Here are 16 crystals that contain sulfur with their maximum zone-centre phonon frequency without LO shift and minimum optical phonon frequency. The values come from PBE calculations run in VASP 6.6.1. Do not count the mean atomic mass among the results. You can work it out from the formula.

```
crystal	structure	max. phonon at Γ, no LO shift (cm⁻¹)	mean atomic mass (u)	min. optical phonon at Γ (cm⁻¹)
Li2CuS2	P-4m2	443.61	28.3	146.5
BaNa2S2	P-3m1	216.90	49.5	96.4
LiAlS2	P3m1	553.76	24.5	88.3
Zn3Se2S	P3m1	294.51	64.4	51.6
ZnCd2SeS2	Imm2	281.72	72.2	48.0
MgSn2Se2S	P-3m1	244.32	75.3	44.2
Cd2TeS	P-4m2	218.31	96.1	42.2
LiCuS	P6_3/mmc	352.76	34.2	38.4
MgZn3Te2S2	P3m1	336.00	67.5	33.5
SrLi4S2Br2	P4/mmm	455.99	37.7	33.2
Rb4SnS4	P-43m	309.77	65.4	31.0
Zn4CdTe2S3	R3m	315.09	72.5	26.8
Cs4SnS4	P-43m	306.29	86.5	26.4
Zr3HfS8	P-42m	374.10	59.1	23.4
Pb2TeS	P-4m2	176.34	143.5	15.8
GeS2	Pa-3	270.71	45.6	-41.1
```

For LiAlS2 the maximum zone-centre phonon frequency without LO shift is 553.76 cm⁻¹. No crystal in the table goes above that. For Pb2TeS it is 176.34 cm⁻¹, and none goes below. A rough rule holds in this set. A higher mean atomic mass tends to come with a lower maximum zone-centre phonon frequency without LO shift. Treat it as a tendency only. Not every pair follows the trend. For Zn4CdTe2S3 the mean atomic mass is 72.5 u and the maximum zone-centre phonon frequency without LO shift is 315.09 cm⁻¹. For BaNa2S2 they are 49.5 u and 216.90 cm⁻¹. So Zn4CdTe2S3 has the higher mean atomic mass, but its maximum zone-centre phonon frequency without LO shift is higher. Now group the crystals. Take the 4 that contain lithium. Their maximum zone-centre phonon frequency without LO shift averages 451.53 cm⁻¹. For the rest, the average is 278.67 cm⁻¹. In this table, a negative phonon frequency stands for an imaginary one. An imaginary frequency means the structure is not stable in this form. Not all of these crystals may be possible to make. Calculations of this kind do not show it, and some exist only on paper.